## Computed distance to the site's neighbours and change in volume per atom for point defects in crystals that contain gallium

For 9 point defects in crystals that contain gallium, the distance to the site's neighbours and change in volume per atom were calculated with MACE-MPA-0, using MACE 0.3.16, and are collected in the table.

| crystal | crystal structure | defect | mean distance to neighbours (Å) | change in volume (%) |
|---|---|---|---|---|
| GaP | I-4m2 | 25% Sn, +2.4% biaxial strain in the (001) plane | 2.555 | 4.195 |
| YZnGaO4 | R3m | Ag-doped, cell of 28 atoms | 2.272 | 2.320 |
| Al3Ga3AsP5 | P3m1 | 5% Si | 2.387 | 0.618 |
| AlGaIn2N4 | I-4 | 12.5% Cd | 2.243 | 0.410 |
| Ga2InAs2P | P3m1 | 5.56% Si | 2.399 | -0.301 |
| AlGaInP3 | C2 | Si-doped, cell of 36 atoms | 2.316 | -0.576 |
| Hf5GaSn3 | P6_3/mcm | Ti-doped, cell of 36 atoms | 2.957 | -0.664 |
| ScAl2GaO6 | R3 | Si-doped, cell of 40 atoms | 1.866 | -1.528 |
| Ga5As4P | I-4 | Be-doped, cell of 30 atoms | 2.284 | -1.644 |

The change in volume per atom is largest for GaP with 25% Sn and smallest for Be-doped Ga5As4P, with values of 4.195 % and -1.644 % respectively. No clear relation between the change in volume per atom and the distance to the site's neighbours is seen in this table.